**Maximum atomic spin moment, density of states near the Fermi level and work function of films with (110) faces that contain nickel**

Listed below are the maximum atomic spin moment, density of states near the Fermi level and work function of 10 films with (110) faces that contain nickel. All values were obtained from calculations with PBEsol in Quantum ESPRESSO.

```
crystal,crystal structure,film,max. spin moment of an atom (μB),DOS within 0.2 eV of the Fermi level (states/eV per atom),work function (eV)
MnFe2NiPt2(110),P4/mmm,7.6 Å,4.0,0.939,4.83
MnNi2Sn(110),Heusler,8.4 Å,3.7,0.637,4.52
MnFe2Ni3(110),Pmmm,8.1 Å,3.4,0.871,4.91
Mn2CoNi(110),P4/mmm,4.0 Å,3.2,1.238,4.70
Fe3CoNiPt(110),P4mm,5.6 Å,3.0,0.864,4.96
MnCoNi2B2(110),Fmm2,5.4 Å,3.0,0.731,4.59
Fe3Co2Ni(110),P4/mmm,4.0 Å,2.9,0.675,4.87
CoNi(110),P4/mmm,8.6 Å,1.9,1.295,4.88
Ni2Pt(110),–,"8 Å, Pt at the surface",0.8,1.698,5.29
Ni2AuPt(110),–,"8 Å, Au at the surface",0.7,1.406,5.27
```

For most entries, a higher density of states near the Fermi level is accompanied by a larger work function. This does not hold for Mn2CoNi(110) and Fe3CoNiPt(110). The density of states near the Fermi level of Mn2CoNi(110) is higher (1.238 states/eV per atom against 0.864 states/eV per atom), but its work function is smaller (4.70 eV against 4.96 eV). The 5 crystals that contain manganese have a mean work function of 4.71 eV, the others one of 5.05 eV.